For this numerical experiment the band gap and maximum atomic spin moment of 7 crystals that contain nickel were calculated with r2SCAN0, using VASP, and the results are collected in the following table. Before these calculations, the crystal structures had been relaxed with rev-vdW-DF2.

```
crystal,structure,band gap (eV),max. spin moment of an atom (μB)
NiSnI6,R3,2.2,1.590
NiBr2,R-3m,4.7,1.659
NiSnBr6,R3,3.7,1.669
Ni3BrCl5,Cm,5.0,1.695
NiSnCl6,R3,5.0,1.703
CoNi2BrCl5,Cm,4.9,2.707
Co2NiBrCl5,Cm,4.9,2.719
```

Within the table, Co2NiBrCl5 has the largest maximum atomic spin moment, at 2.719 μB, while NiSnI6 has the smallest, at 1.590 μB. Crystals with a larger band gap tend to have a larger maximum atomic spin moment as well, although the trend is not strict. Not all crystals follow the trend, as Ni3BrCl5 and CoNi2BrCl5 show. The band gap is larger for Ni3BrCl5 (5.0 eV versus 4.9 eV), but the maximum atomic spin moment of Ni3BrCl5, 1.695 μB, is smaller than that of CoNi2BrCl5, 2.707 μB. A second departure from this tendency appears for NiSnCl6 and Co2NiBrCl5: although NiSnCl6 has the larger band gap (5.0 eV against 4.9 eV), its maximum atomic spin moment of 1.703 μB is smaller than the 2.719 μB found for Co2NiBrCl5. The mean maximum atomic spin moment amounts to 2.206 μB among the 4 crystals that contain chlorine and to 1.639 μB among the remaining ones. The series NiSnCl6 1.703 μB, NiSnBr6 1.669 μB, NiSnI6 1.590 μB differs only in one element, which moves down a group of the periodic table, and the maximum atomic spin moment drops with every step.